## Calculated distance to the site's neighbours and maximum gap near the Fermi level for point defects in crystals that contain silver

The table below lists the distance to the site's neighbours and maximum gap near the Fermi level of 8 point defects in crystals that contain silver, all calculated with PBE in the unnamed plane-wave code.

```
crystal     crystal structure                                                            defect  mean distance to neighbours (Å)  max. gap near the Fermi level (eV)
LiAgO                   P-42m                                        Zn-doped, cell of 24 atoms                           1.8200                                 0.4
Ag3Br2Cl                P-3m1                                        Zn-doped, cell of 24 atoms                           2.7568                                 0.4
AgI                     I-4m2  S-doped, +3% biaxial strain in the (001) plane, cell of 32 atoms                           2.4507                                 1.2
Zn2InAgSe4                 Cm                                        Mg-doped, cell of 32 atoms                           2.5744                                 0.2
Cd2AgCCl                 P4mm                                         N-doped, cell of 40 atoms                           2.3153                                 0.6
AgBiAsI                   R3m                                                             25% S                           3.0514                                 0.4
Ag4SO                   P-43m                                         F-doped, cell of 24 atoms                           2.2802                                 0.3
Ag4Br3Cl                Pm-3m                                        Zn-doped, cell of 32 atoms                           2.7525                                 0.5
```

In this table the distance to the site's neighbours and the maximum gap near the Fermi level show no clear relation to each other. AgBiAsI with 25% S has the largest distance to the site's neighbours in the table at 3.0514 Å, while Zn-doped LiAgO has the smallest at 1.8200 Å.